## Calculated band gaps of crystals that contain oxygen

The band gaps given here for 7 crystals that contain oxygen were calculated, with HSE06@PBE as the method and GPAW 26.7.0 as the code. The geometries used here come from an earlier relaxation with PBEsol. No calculation was needed for the mean atomic mass, which is given by the formula.

| crystal | structure | band gap (eV) | mean atomic mass (u) |
|---|---|---|---|
| BaHf2PbO6 | Amm2 | 5.14 | 79.75 |
| Al4As3PO16 | I-4 | 6.42 | 25.82 |
| HfO2 | C2/m | 6.80 | 70.16 |
| Hf2GeSnO8 | C2/m | 3.22 | 56.36 |
| Sr5CdO6 | Pmmm | 3.59 | 53.88 |
| BaZr3Pb2O9 | Amm2 | 4.51 | 64.63 |
| NaLiTa2Ge2O10 | C2 | 5.30 | 43.57 |

In this table, the band gap and the mean atomic mass show no clear relation. HfO2 has the largest band gap in the table, 6.80 eV, and Hf2GeSnO8 the smallest, 3.22 eV.